# Calculated maximum zone-centre phonon frequency without LO shift and band gap of crystals that contain sulfur

Here we turn to 12 crystals that contain sulfur, whose maximum zone-centre phonon frequency without LO shift and band gap were calculated with PBEsol. All calculations were made in GPAW, and the table below sets out the results.

| crystal | structure | max. phonon at Γ, no LO shift (cm⁻¹) | band gap (eV) |
|---|---|---|---|
| LaPS4 | I-4 | 554.29 | 1.406 |
| Mg4As2S | P-6m2 | 437.09 | 0.552 |
| YTi2S4I | P4/mmm | 385.42 | 0.000 |
| GaCuS2 | P3m1 | 393.29 | 0.000 |
| Sn2PbSe2S | P-3m1 | 196.75 | 0.000 |
| HgS | P6_3mc | 285.40 | 0.000 |
| ZrSO | P2_13 | 578.49 | 2.351 |
| MgCdHgS3 | P3m1 | 346.98 | 0.739 |
| ZrS | rock salt | 261.99 | 0.000 |
| Cd3HgSe2S2 | P3m1 | 284.54 | 0.227 |
| Sn2TeS | P4/mmm | 110.35 | 0.000 |
| Cd2SeS | R-3m | 218.14 | 0.000 |

- Of all the crystals in the table, ZrSO has the highest maximum zone-centre phonon frequency without LO shift, 578.49 cm⁻¹, and Sn2TeS the lowest, 110.35 cm⁻¹.
- A larger band gap mostly goes together with a higher maximum zone-centre phonon frequency without LO shift in this table, although some crystals depart from this.
- One departure from the rule is found in Cd3HgSe2S2, whose band gap of 0.227 eV is larger than the 0.000 eV of GaCuS2, while its maximum zone-centre phonon frequency without LO shift of 284.54 cm⁻¹ is lower than the 393.29 cm⁻¹ of GaCuS2.
- The 3 crystals that contain selenium have a mean maximum zone-centre phonon frequency without LO shift of 233.14 cm⁻¹, the others one of 372.59 cm⁻¹.